# Computed distance to the site's neighbours and change in volume per atom across point defects in crystals that contain gallium

Using UPET with PET-MAD-S 1.6+D3(BJ), we obtained the distance to the site's neighbours and change in volume per atom of 7 point defects in crystals that contain gallium, listed below.

| crystal | crystal structure | defect | mean distance to neighbours (Å) | change in volume (%) |
|---|---|---|---|---|
| AlGa5AsP5 | Pm | 20% Pb | 2.6285 | 6.9 |
| Al2Ga2Sb3As | Pm | 25% Pb | 2.8371 | 4.2 |
| Ga3As2P | Imm2 | Sn-doped, cell of 30 atoms | 2.5429 | 2.5 |
| Ga5AsP4 | Cm | Mg-doped, cell of 30 atoms | 2.4697 | 1.4 |
| Ga3InAs4 | P3m1 | Se-doped, cell of 48 atoms | 2.5931 | 0.6 |
| GaAlSb2 | R3m | Ge-doped, cell of 64 atoms | 2.4468 | -0.7 |
| GaAs | zinc blende | P-doped, cell of 32 atoms | 2.3763 | -0.7 |

The distance to the site's neighbours and the change in volume per atom broadly rise together: where the distance to the site's neighbours is larger, the change in volume per atom is mostly larger. The trend does not hold for Al2Ga2Sb3As with 25% Pb and AlGa5AsP5 with 20% Pb. Although Al2Ga2Sb3As with 25% Pb has the larger distance to the site's neighbours (2.8371 Å versus 2.6285 Å), its change in volume per atom of 4.2 % is smaller than the 6.9 % of AlGa5AsP5 with 20% Pb. At the two ends of the distance to the site's neighbours range sit Al2Ga2Sb3As with 25% Pb, with 2.8371 Å, and P-doped GaAs, with 2.3763 Å.